**A table of crystals of space group C2/m with their density of states near the Fermi level and density**

Below are the density of states near the Fermi level and density of 10 crystals of space group C2/m. We calculated them with PBEsol, using VASP 6.6.1. Mean atomic mass comes from the chemical formula alone. No calculation was needed for it.

```
crystal,DOS within 0.2 eV of the Fermi level (states/eV per atom),mean atomic mass (u),density (g/cm³)
CrMoB8,0.10,23.44,5.0
TiAl,0.65,37.42,3.9
Ti3Al2Ga,0.86,44.55,4.8
Al5NiCu2Rh2,0.31,52.65,6.4
Y2AlSi2Sn,0.38,63.28,5.1
NbVGa6,0.23,70.27,7.9
BaNi2GeAs,0.65,80.45,6.8
LiNiAgTe2,0.57,85.74,5.9
NiRu2,1.19,86.94,11.6
In2Cu,0.33,97.73,8.1
```

On the whole, a crystal with a higher mean atomic mass also has a higher density. This is a tendency, not a law. Compare LiNiAgTe2 and NbVGa6. LiNiAgTe2 has the higher mean atomic mass, 85.74 u against 70.27 u. But its density, 5.9 g/cm³, is lower than the 7.9 g/cm³ of NbVGa6. LiNiAgTe2 is the less dense crystal, though its atoms are heavier. That comes down to volume. Each atom occupies 24.2 Å³ in LiNiAgTe2 and 14.9 Å³ in NbVGa6. Mass divided by volume per atom gives the density. Compare LiNiAgTe2 and NiRu2. The mean atomic mass is nearly equal, 85.74 u against 86.94 u, but the density is not: 5.9 g/cm³ for LiNiAgTe2, 11.6 g/cm³ for NiRu2. For the 4 crystals that contain aluminium, the density averages 5.0 g/cm³. For all the others it averages 7.5 g/cm³. The density ranges from 3.9 g/cm³ for TiAl to 11.6 g/cm³ for NiRu2.